**Gap between filled and empty levels and substitution energy of point defects in crystals that contain oxygen**

Here are 10 point defects in crystals that contain oxygen. The gap between filled and empty levels and substitution energy in each row come from r2SCAN calculations run in the unnamed code.

```json
[
  {"crystal": "Mg2Zn3CdO6", "crystal structure": "Cm", "defect": "Y-doped, cell of 36 atoms", "gap between filled and empty levels (eV)": 0.0, "substitution energy (eV)": -0.901},
  {"crystal": "Cu2O", "crystal structure": "Pn-3m", "defect": "In-doped, cell of 48 atoms", "gap between filled and empty levels (eV)": 0.8, "substitution energy (eV)": 0.164},
  {"crystal": "SrSnO3", "crystal structure": "Imma", "defect": "Ge-doped, cell of 30 atoms", "gap between filled and empty levels (eV)": 2.3, "substitution energy (eV)": 0.450},
  {"crystal": "ScInCu2O4", "crystal structure": "P-3m1", "defect": "Sn-doped, −1% biaxial strain in the (0001) plane, cell of 32 atoms", "gap between filled and empty levels (eV)": 0.0, "substitution energy (eV)": 1.295},
  {"crystal": "Sr2TaAlO6", "crystal structure": "Fm-3m", "defect": "Ga-doped, cell of 40 atoms", "gap between filled and empty levels (eV)": 4.2, "substitution energy (eV)": 3.308},
  {"crystal": "MgVO3", "crystal structure": "Cmcm", "defect": "Fe-doped, cell of 40 atoms", "gap between filled and empty levels (eV)": 0.0, "substitution energy (eV)": 4.036},
  {"crystal": "ZnWO4", "crystal structure": "P2/c", "defect": "Se-doped, cell of 24 atoms", "gap between filled and empty levels (eV)": 2.7, "substitution energy (eV)": 4.159},
  {"crystal": "NbAlO4", "crystal structure": "Pbcn", "defect": "Cl-doped, cell of 48 atoms", "gap between filled and empty levels (eV)": 0.0, "substitution energy (eV)": 4.503},
  {"crystal": "Si3SnO8", "crystal structure": "P2/m", "defect": "Sb-doped, cell of 48 atoms", "gap between filled and empty levels (eV)": 0.0, "substitution energy (eV)": 6.624},
  {"crystal": "Ta2O5", "crystal structure": "C2/c", "defect": "Ir-doped, cell of 28 atoms", "gap between filled and empty levels (eV)": 0.5, "substitution energy (eV)": 9.013}
]
```

Sorting by substitution energy does not bring the gap between filled and empty levels into any clear order. Defect energies refer to neutral defects, with atoms exchanged against the pure elements.